We use the unnamed code to calculate, with PBEsol, the maximum shift of a host atom, density of states near the Fermi level and outward shift of the neighbours of 15 sulfur vacancies in crystals that contain sulfur. The table collects the results.

```
crystal	crystal structure	defect	max. shift of a host atom (Å)	DOS within 0.4 eV of the Fermi level (states/eV per atom)	mean outward shift of neighbours (Å)
TaCr3Ag2S8	R-3m	S vacancy (next to 1 Ag and 3 Cr), cell of 27 atoms	1.67	0.187	-0.40
MnCdSeS	R3m	S vacancy, cell of 31 atoms	0.45	0.267	-0.15
Sn4S5	I4/m	S vacancy (5-fold site), cell of 35 atoms	0.27	0.336	-0.08
Co3Sn2S2	R-3m	S vacancy, cell of 27 atoms	0.14	0.597	-0.03
NbW2S6	–	S vacancy (next to 2 Nb and 1 W), sheet, cell of 26 atoms	0.08	0.420	-0.01
Nb3S4	P6_3/m	S vacancy (6-fold site), cell of 27 atoms	0.05	0.464	0.01
Zr5S8	R-3m	S vacancy (4-fold site), cell of 25 atoms	0.07	0.414	0.03
NdS	rock salt	S vacancy, cell of 31 atoms	0.03	3.117	0.03
GdS	rock salt	S vacancy, cell of 31 atoms	0.04	0.971	0.04
BaMo6S8	R-3	S vacancy (4-fold site), cell of 29 atoms	0.12	0.536	0.04
Sn4TeSe2S5	Cm	S vacancy (site 4 of 4), cell of 23 atoms	0.60	0.174	0.08
Sn2TeS3	Ima2	S vacancy (site 2 of 2), cell of 23 atoms	0.44	0.196	0.12
Co3S4	Fd-3m	S vacancy, cell of 27 atoms	0.20	0.670	0.13
Ni3S4	Fd-3m	S vacancy, cell of 27 atoms	0.44	0.536	0.17
VWS4	–	S vacancy (next to 2 V and 1 W), sheet, cell of 35 atoms	0.47	0.395	0.18
```

Knowing the outward shift of the neighbours of a crystal in this table tells us little about its density of states near the Fermi level. The S vacancy in VWS4 has the largest outward shift of the neighbours in the table, 0.18 Å, and the S vacancy in TaCr3Ag2S8 has the smallest outward shift of the neighbours, −0.40 Å.